Band gaps for crystals of space group P-4m2: calculated values

For 14 crystals of space group P-4m2, we calculated band gaps with LDA as implemented in FLEUR MaX-R8.1, and the results are collected below. The structures used here had already been relaxed with r2SCAN. The mean atomic mass column is not a result of the calculations but follows from the formula.

```
crystal     mean atomic mass (u)  band gap (eV)
ZrHf3O8                    62.89           4.30
ZrHfO4                     55.62           4.18
GaAlN2                     31.18           2.86
HfTiO4                     48.39           2.33
MgZnTe2                    86.22           1.37
ScInN2                     46.95           1.20
GaAlSb2                    85.06           0.32
Al3BP2N2                   22.71           0.28
Fe4Co2SiGe                 55.25           0.00
SiSn2C                     69.38           0.00
TaSiC2                     58.26           0.00
Ge3C                       57.48           0.00
SiGe2Pb                    95.14           0.00
Si2GeC                     35.20           0.00
```

Sorting the table by band gap does not bring the mean atomic mass into any clear order. The 3 crystals that contain hafnium have a mean band gap of 3.60 eV, and the others one of 0.55 eV.